Calculations with r2SCAN, carried out in the unnamed code, provide the band gap, volume per atom and refractive index of the 9 crystals that contain magnesium listed in the table below.

| crystal | band gap (eV) | volume per atom (Å³) | long-wavelength refractive index |
|---|---|---|---|
| Mg5CdTe6 (P31m) | 2.726 | 34.049 | 2.3 |
| Mg2AlAuTe4 (I-42m) | 1.665 | 31.831 | 2.6 |
| Mg2Cd2Te3S (Cm) | 1.661 | 31.424 | 2.4 |
| Ca3MgSe4 (Imm2) | 2.596 | 30.022 | 2.1 |
| MgTe (NiAs type) | 1.402 | 26.325 | 2.8 |
| Mg6Se5S (P-62m) | 3.242 | 20.070 | 2.4 |
| MgC2 (P4_2/mnm) | 2.905 | 12.742 | 2.0 |
| MgTa2O6 (C2/m) | 5.022 | 12.360 | 2.0 |
| MgH2 (rutile) | 4.386 | 10.044 | 1.9 |

Among these crystals, the volume per atom is largest for Mg5CdTe6 (34.049 Å³) and smallest for MgH2 (10.044 Å³). As a general tendency, rather than a rule, the crystals with a larger band gap are those with a smaller volume per atom. Mg5CdTe6 departs from this tendency: its band gap is larger than that of MgTe (2.726 eV against 1.402 eV), yet its volume per atom is larger (34.049 Å³ against 26.325 Å³).